Table of minimum direct gaps for crystals of three elements

We calculated the minimum direct gaps of 7 crystals of three elements. The method was PBE+SOC, and the program was FLEUR. The results are in the table. Before these calculations, the structures were relaxed with PBE. Unlike the other columns, the mean atomic mass was not computed. It was derived from the formula.

```
crystal         structure  minimum direct gap (eV)  mean atomic mass (u)
Li2BrCl            P4/mmm                      5.4                 32.31
K2BrCl             P4/mmm                      4.5                 48.39
Na2BrCl            P4/mmm                      4.3                 40.33
LaAlO3   cubic perovskite                      3.6                 42.78
Ag2BrCl            P4/mmm                      2.6                 82.77
RbKAu2            Heusler                      1.4                129.63
RbCuTe             P4/nmm                      0.4                 92.20
```

The minimum direct gap was largest for Li2BrCl (5.4 eV) and smallest for RbCuTe (0.4 eV). A larger minimum direct gap generally went with a lower mean atomic mass. This was a tendency, not a strict rule. Compare K2BrCl with Na2BrCl. The minimum direct gap of K2BrCl was 4.5 eV, that of Na2BrCl was 4.3 eV. The mean atomic mass came to 48.39 u and 40.33 u. So the mean atomic mass of K2BrCl was higher, against the tendency.